We look at 7 crystals of space group Fm-3m. The table gives their lattice parameter a, minimum optical phonon frequency and maximum zone-centre phonon frequency without LO shift. The values were calculated in the unnamed code with LDA. The mean atomic mass was worked out from the formula. It is not a result of the calculations.

| crystal | mean atomic mass (u) | a (Å) | min. optical phonon at Γ (cm⁻¹) | max. phonon at Γ, no LO shift (cm⁻¹) |
|---|---|---|---|---|
| CoPt7 | 178.06 | 7.708 | 77.55 | 217.32 |
| CaSnF6 | 34.10 | 8.303 | -26.60 | 636.08 |
| La2TiMnO6 | 47.66 | 7.604 | -131.87 | 781.96 |
| BaLaZr2O6 | 55.47 | 8.243 | -183.96 | 811.75 |
| Gd2MnRuO6 | 56.65 | 7.559 | -297.12 | 829.05 |
| Y2MnRuO6 | 42.98 | 7.535 | -330.99 | 829.61 |
| YNbCd2O6 | 50.26 | 8.157 | -328.49 | 914.11 |

As a rule, the minimum optical phonon frequency is lower in the crystals whose maximum zone-centre phonon frequency without LO shift is higher. The rule is not strict. YNbCd2O6 has a higher maximum zone-centre phonon frequency without LO shift than Y2MnRuO6 (914.11 cm⁻¹ against 829.61 cm⁻¹). Yet its minimum optical phonon frequency is higher: -328.49 cm⁻¹ against -330.99 cm⁻¹. Of all the crystals, YNbCd2O6 has the highest maximum zone-centre phonon frequency without LO shift. It is 914.11 cm⁻¹. At the other end stands CoPt7, with 217.32 cm⁻¹. A minus sign in the frequency column marks an imaginary frequency. The table contains at least one such entry. This tells us that the structure is not stable in this form.